Here we give the maximum shift of a host atom and defect formation energy for 15 point defects in crystals that contain germanium. These are calculated values, obtained with PBEsol in VASP.

| crystal | crystal structure | defect | max. shift of a host atom (Å) | defect formation energy (eV) |
|---|---|---|---|---|
| MgGeN2 | P3m1 | Ge interstitial, +1.6% biaxial strain in the (0001) plane, cell of 37 atoms | 1.394 | 4.510 |
| Hf2Ge | I4/mcm | Ge interstitial, cell of 25 atoms | 0.619 | 6.053 |
| Si2GeSn | Pmm2 | Si vacancy (next to 4 Sn), cell of 23 atoms | 0.488 | 1.226 |
| Ge3N4 | P6_3/m | Cu interstitial, cell of 29 atoms | 0.416 | 3.153 |
| TiNiGe | Pnma | Ge vacancy, cell of 23 atoms | 0.197 | 3.616 |
| Zn2GeSnO6 | R3 | Zn-on-Ge antisite, cell of 40 atoms | 0.179 | 4.290 |
| Mg2GeO4 | spinel | O vacancy, cell of 27 atoms | 0.160 | 4.616 |
| Pt2SiGe | Pmma | Si vacancy, cell of 31 atoms | 0.151 | 1.284 |
| GeSnO4 | Pnc2 | Ge-on-Sn antisite, cell of 24 atoms | 0.147 | 0.197 |
| Si4Ge2SnC3 | R3m | Li interstitial, cell of 31 atoms | 0.131 | 0.793 |
| Si3Ge3N8 | R3 | Si-on-Ge antisite, cell of 28 atoms | 0.093 | −2.445 |
| Si2GeN4 | P2_1/m | Si-on-Ge antisite, cell of 28 atoms | 0.079 | −2.423 |
| Mg2Ge | antifluorite | Ge vacancy, cell of 23 atoms | 0.048 | 1.498 |
| LiPd2Ge | Heusler | Li-on-Pd antisite, cell of 32 atoms | 0.039 | 0.150 |
| Si2GeC | R3m | Si-on-Ge antisite (site 1 of 2), cell of 32 atoms | 0.037 | −0.250 |

Of all the crystals in the table, the Ge interstitial in MgGeN2 has the largest maximum shift of a host atom (1.394 Å) and the Si-on-Ge antisite in Si2GeC has the smallest maximum shift of a host atom (0.037 Å). Sorting the table by maximum shift of a host atom shows the defect formation energy mostly increasing along with it. The trend has exceptions. The Si vacancy in Si2GeSn has a larger maximum shift of a host atom than the O vacancy in Mg2GeO4 (0.488 Å against 0.160 Å), yet its defect formation energy, 1.226 eV, is lower than that of the O vacancy in Mg2GeO4, 4.616 eV. Mean maximum shift of a host atom: 0.534 Å for the 3 crystals that contain magnesium, 0.215 Å for all others.